**Degree of spin polarisation near the Fermi level and lattice parameter a of crystals of space group Fm-3m that contain oxygen**

What follows is a table of 9 crystals of space group Fm-3m that contain oxygen with their degree of spin polarisation near the Fermi level and lattice parameter a. None of the values is measured. All were calculated at the PBEsol level using GPAW 26.7.0.

| crystal | degree of spin polarisation (%) | a (Å) |
|---|---|---|
| SrCaRu2O6 | 9 | 7.7727 |
| Ba2TaRuO6 | 75 | 8.0623 |
| Sr2CuWO6 | 91 | 7.8949 |
| Ba2CaOsO6 | 62 | 8.3172 |
| HfRuSn2O6 | 67 | 8.0024 |
| Ba2ZrRuO6 | 88 | 8.1410 |
| ReWPb2O6 | 2 | 7.9394 |
| Ba2FeMoO6 | 100 | 8.0355 |
| Ba2FePbO6 | 39 | 8.1982 |

Of all the crystals listed, Ba2CaOsO6 has the largest lattice parameter a (8.3172 Å) and SrCaRu2O6 the smallest (7.7727 Å). If we set the lattice parameter a against the degree of spin polarisation near the Fermi level, no clear pattern emerges for these crystals. The mean lattice parameter a is 8.1508 Å for the 5 crystals that contain barium and 7.9024 Å for all the others.